Maximum gap near the Fermi level and change in volume per atom of point defects in crystals that contain zinc

We report here the maximum gap near the Fermi level and change in volume per atom of 9 point defects in crystals that contain zinc, as calculated at the r2SCAN level in VASP.

```
crystal     crystal structure                      defect  max. gap near the Fermi level (eV)  change in volume (%)
ZnCu2SiTe4              I-42m  Sb-doped, cell of 32 atoms                                0.28                  -0.3
Cu2ZnSnS4               I-42m  Ga-doped, cell of 32 atoms                                0.53                  -1.7
ZnCd6Te7                   Cm                    16.7% In                                0.76                   2.7
Zn2TeSe                  P3m1                      25% Al                                0.81                   3.3
ZnCdSeS                  P3m1  Br-doped, cell of 36 atoms                                1.16                   1.4
ZnIn2S4                   I-4                      10% Sn                                1.38                   1.0
MgZn4O5                 I-4m2                    12.5% Al                                1.52                  -0.1
Zn2SeS                   P3m1                    5.56% Al                                1.83                   1.5
MgZnTe2                 P-4m2  Cl-doped, cell of 32 atoms                                1.96                   0.5
```

Of the crystals considered, Zn2TeSe with 25% Al has the largest change in volume per atom, at 3.3 %, whereas Ga-doped Cu2ZnSnS4, at -1.7 %, has the smallest. No clear relationship between the change in volume per atom and the maximum gap near the Fermi level is apparent in this table. Crystals that contain selenium, of which there are 3, show a mean change in volume per atom of 2.1 %, against 0.4 % for the rest of the table.